# Calculated band gaps for crystals that contain oxygen

Below are 12 crystals that contain oxygen. Their band gaps come from calculations with r2SCAN, run in VASP. Before these calculations, each structure had been relaxed with LDA. One column needs no calculation at all. The mean atomic mass comes straight from the chemical formula.

| crystal | structure | mean atomic mass (u) | band gap (eV) |
|---|---|---|---|
| HfSiO4 | Cmmm | 45.10 | 2.5 |
| CuAuO | Cmme | 92.17 | 0.4 |
| NbSiO4 | Cmmm | 30.83 | 0.0 |
| MgIn2GeO6 | P-6m2 | 42.26 | 0.4 |
| BaSrMoO4 | I4mm | 54.99 | 0.0 |
| NbGeO4 | I-4m2 | 38.26 | 0.0 |
| Sr3Ti2PbO9 | P-3m1 | 47.32 | 3.1 |
| ScAlO3 | R3c | 23.99 | 5.4 |
| Hf2NbIrO8 | Cmm2 | 64.17 | 0.7 |
| GdGa3O6 | R3 | 46.24 | 3.6 |
| SrCaTi2O6 | P4/mmm | 31.94 | 2.4 |
| BaZr2PbO6 | Amm2 | 62.30 | 4.0 |

The 3 crystals that contain niobium have a mean band gap of 0.2 eV. For the rest, the mean is 2.4 eV. The mean atomic mass and the band gap show no clear relation in this table.